Calculated maximum shift of a host atom and outward shift of the neighbours of point defects in crystals that contain tellurium

Below are 14 point defects in crystals that contain tellurium with their maximum shift of a host atom and outward shift of the neighbours. All values come from PBE calculations run in GPAW.

```
crystal	crystal structure	defect	max. shift of a host atom (Å)	mean outward shift of neighbours (Å)
Hf3Te3Se2S	–	Se-on-Te antisite (site 3 of 3), sheet, cell of 27 atoms	0.0	-0.03
BaTe	rock salt	Te vacancy, cell of 31 atoms	0.1	0.06
SnBiSbTe4	–	Sn-on-Bi antisite, sheet, cell of 28 atoms	0.1	-0.04
NaLiSc2Te4	P4/mmm	Li vacancy, cell of 31 atoms	0.1	0.00
PtTeSe	P-3m1	Se-on-Te antisite, cell of 24 atoms	0.1	-0.03
WTe2	–	Te vacancy (site 1 of 2), sheet, cell of 35 atoms	0.1	0.09
BiSb3Te4Se2	–	Sb-on-Se antisite (next to 1 Bi and 5 Sb), sheet, cell of 20 atoms	0.1	0.03
Bi2Te2Se	–	Bi-on-Se antisite, sheet, cell of 35 atoms	0.2	0.09
B2TeS2	–	S vacancy, sheet, cell of 34 atoms	0.2	0.13
Bi3SbTe6	–	Te vacancy (site 5 of 6), sheet, cell of 19 atoms	0.2	-0.07
LiInTe2	P3m1	Li-on-In antisite, cell of 36 atoms	0.3	-0.05
BiSbTe3	–	Te-on-Sb antisite, sheet, cell of 20 atoms	0.4	0.12
Ge2Sb2Te5	Cm	Sb vacancy (site 1 of 2), cell of 35 atoms	0.5	0.03
HfSnTe4	I-4	Hf vacancy, −1.2% biaxial strain in the (001) plane, cell of 29 atoms	1.0	-0.75
```

At the two ends of the outward shift of the neighbours range are the S vacancy in B2TeS2, with 0.13 Å, and the Hf vacancy in HfSnTe4, with −0.75 Å. In this set, the outward shift of the neighbours does not follow the maximum shift of a host atom in any clear way.